All 10 crystals that contain manganese in the table were calculated in VASP with PBE, and the net spin moment per atom, volume per atom and density given are the resulting values.

```json
[
  {"crystal": "Mn3Co2O5", "structure": "R-3m", "net moment per atom (μB)": 1.85, "volume per atom (Å³)": 10.13, "density (g/cm³)": 5.9},
  {"crystal": "Mn3NiPdPt", "structure": "Pmm2", "net moment per atom (μB)": 2.22, "volume per atom (Å³)": 14.31, "density (g/cm³)": 10.2},
  {"crystal": "BaMnSbF", "structure": "P4/nmm", "net moment per atom (μB)": 0.00, "volume per atom (Å³)": 24.44, "density (g/cm³)": 5.7},
  {"crystal": "MnZnTe2", "structure": "Cm", "net moment per atom (μB)": 0.00, "volume per atom (Å³)": 30.27, "density (g/cm³)": 5.2},
  {"crystal": "ZrMnB2O6", "structure": "R-3", "net moment per atom (μB)": 0.50, "volume per atom (Å³)": 10.62, "density (g/cm³)": 4.1},
  {"crystal": "Sc2MnFeO6", "structure": "Fm-3m", "net moment per atom (μB)": 0.51, "volume per atom (Å³)": 10.26, "density (g/cm³)": 4.8},
  {"crystal": "La2MnFeO6", "structure": "R-3", "net moment per atom (μB)": 0.70, "volume per atom (Å³)": 11.92, "density (g/cm³)": 6.7},
  {"crystal": "YbMnO2", "structure": "R-3m", "net moment per atom (μB)": 1.25, "volume per atom (Å³)": 12.05, "density (g/cm³)": 9.0},
  {"crystal": "VMnO4", "structure": "Cmmm", "net moment per atom (μB)": 0.62, "volume per atom (Å³)": 9.75, "density (g/cm³)": 4.8},
  {"crystal": "MnCo7", "structure": "P4/mmm", "net moment per atom (μB)": 1.92, "volume per atom (Å³)": 11.29, "density (g/cm³)": 8.6}
]
```

Broadly speaking, crystals whose net spin moment per atom is larger mostly have a higher density too. Comparing Sc2MnFeO6 and BaMnSbF shows an exception. The net spin moment per atom is larger for Sc2MnFeO6 (0.51 μB) than for BaMnSbF (0.00 μB). The density, however, is lower for Sc2MnFeO6 (4.8 g/cm³) than for BaMnSbF (5.7 g/cm³).